### Crystals that contain magnesium and their effective hole mass, effective electron mass and band gap

Calculated values of effective hole mass, effective electron mass and band gap are reported here for 10 crystals that contain magnesium. They were obtained with SIESTA at the PBEsol+D3 level. Prior to these calculations, the geometries were optimised with PBEsol. Band gaps calculated with PBEsol+D3 are usually smaller than measured values.

| crystal | structure | hole mass (mₑ) | electron mass (mₑ) | band gap (eV) |
|---|---|---|---|---|
| MgCdHgSe3 | P3m1 | 0.1 | 0.047 | 0.38 |
| MgCdHgTe3 | P3m1 | 0.1 | 0.052 | 0.56 |
| MgZnHgTe3 | Cm | 0.2 | 0.076 | 0.80 |
| MgZn2Cd3Te6 | P3m1 | 0.3 | 0.089 | 1.00 |
| MgZn4S5 | I-4 | 0.4 | 0.182 | 2.56 |
| MgZn5O6 | P31m | 0.6 | 0.196 | 1.28 |
| MgAg6Cl8 | Fm-3m | 0.7 | 0.278 | 1.22 |
| Mg2ZnCdO4 | Pm | 0.8 | 0.237 | 1.18 |
| MgCdSn2O6 | R3 | 2.2 | 0.218 | 1.64 |
| MgZnSiO4 | I2_12_12_1 | 3.2 | 0.366 | 3.44 |

On the whole, the band gap tends to be larger where the effective hole mass is larger. Mg2ZnCdO4 and MgZn4S5 depart from this trend: Mg2ZnCdO4 has the larger effective hole mass (0.8 mₑ against 0.4 mₑ), yet its band gap is smaller (1.18 eV against 2.56 eV). MgZnSiO4 shows the largest band gap of all entries, 3.44 eV. At the other end of the range lies MgCdHgSe3, with 0.38 eV. Taking the 3 entries that contain mercury separately, we obtain a mean band gap of 0.58 eV, against 1.76 eV for the rest of the table.